The table below lists the estimated Vickers hardness, Poisson's ratio and minimum optical phonon frequency of 15 crystals that contain indium, all calculated with PET-OMat-S in UPET.

| crystal | structure | estimated Vickers hardness (GPa) | Poisson's ratio | min. optical phonon at Γ (cm⁻¹) |
|---|---|---|---|---|
| AlIn6Sb5As2 | R3m | 3 | 0.29 | 19 |
| AlIn5Sb6 | Cm | 3 | 0.31 | 24 |
| In6SbAs5 | P3m1 | 4 | 0.28 | 25 |
| AlIn7Sb2P6 | Pm | 4 | 0.28 | 27 |
| In6Sb5P | Pmm2 | 3 | 0.28 | 27 |
| GaIn2Sb2P | P3m1 | 3 | 0.28 | 31 |
| AlIn2Sb2P | P3m1 | 4 | 0.28 | 32 |
| In4BSb5 | Cm | 3 | 0.28 | 33 |
| Ga2In2As3N | Pm | 5 | 0.28 | 38 |
| AlIn6As5N2 | Cm | 4 | 0.29 | 40 |
| In3AsP2 | P-4m2 | 4 | 0.27 | 42 |
| In5As2P3 | I-4m2 | 4 | 0.27 | 46 |
| InB2Sb3 | Imm2 | 6 | 0.26 | 55 |
| Ga2InSbP2 | I-4m2 | 5 | 0.25 | 61 |
| AlIn2P3 | I-4m2 | 5 | 0.27 | 66 |

- Crystals with a higher minimum optical phonon frequency tend to have a lower Poisson's ratio, though the rule is not without exceptions.
- Compare AlIn6As5N2 with In6SbAs5. The minimum optical phonon frequency is 40 cm⁻¹ for AlIn6As5N2 and 25 cm⁻¹ for In6SbAs5, so that of AlIn6As5N2 is higher. Even so, the Poisson's ratio of AlIn6As5N2, 0.29, is higher than that of In6SbAs5, 0.28.
- The minimum optical phonon frequency spans a range from 19 cm⁻¹ for AlIn6Sb5As2 up to 66 cm⁻¹ for AlIn2P3.
- Taking the 10 crystals that contain antimony on their own, we find a mean minimum optical phonon frequency of 33 cm⁻¹. For the remaining crystals the mean is 46 cm⁻¹.